Calculated maximum atomic spin moment and change in volume per atom for carbon-doped crystals

Maximum atomic spin moment and change in volume per atom of 15 carbon-doped crystals, from PBEsol calculations in VASP 6.6.1.

```
crystal	crystal structure	defect	max. spin moment of an atom (μB)	change in volume (%)
Hf4CrN5	I4/m	C-doped, cell of 30 atoms	2.177	0.432
Co	fcc	C-doped, cell of 27 atoms	1.674	0.255
Si3Ge3N8	Cc	C-doped, cell of 28 atoms	0.370	1.067
Si3Sn3N8	P-6	C-doped, cell of 28 atoms	0.364	1.640
MgGeN2	P3m1	C-doped, +1.6% biaxial strain in the (0001) plane, cell of 36 atoms	0.357	0.767
Ge3N4	I-43d	C-doped, cell of 28 atoms	0.355	1.037
Hf3Si3N8	R3	C-doped, cell of 28 atoms	0.341	1.040
Li5NCl2	R-3m	C-doped, cell of 32 atoms	0.320	2.053
LaBN2	P-1	C-doped, cell of 24 atoms	0.314	0.808
ScIn3N4	P3m1	C-doped, cell of 32 atoms	0.307	0.776
MgSiN2	Pna2_1	C-doped, cell of 32 atoms	0.302	1.285
P3N5	Imm2	C-doped, cell of 32 atoms	0.296	0.168
Li3BN2	I4_1/amd	C-doped, cell of 24 atoms	0.281	2.938
GaAl3N4	Pm	C-doped, cell of 32 atoms	0.275	0.978
ScAl5N6	Cm	C-doped, cell of 36 atoms	0.254	0.752
```

Here, knowing maximum atomic spin moment says little about change in volume per atom. The maximum atomic spin moment of C-doped Li5NCl2 (0.320 μB) is close to that of C-doped LaBN2 (0.314 μB), while their change in volume per atom differs clearly, 2.053 % against 0.808 %. Maximum atomic spin moment is largest for C-doped Hf4CrN5 (2.177 μB) and smallest for C-doped ScAl5N6 (0.254 μB).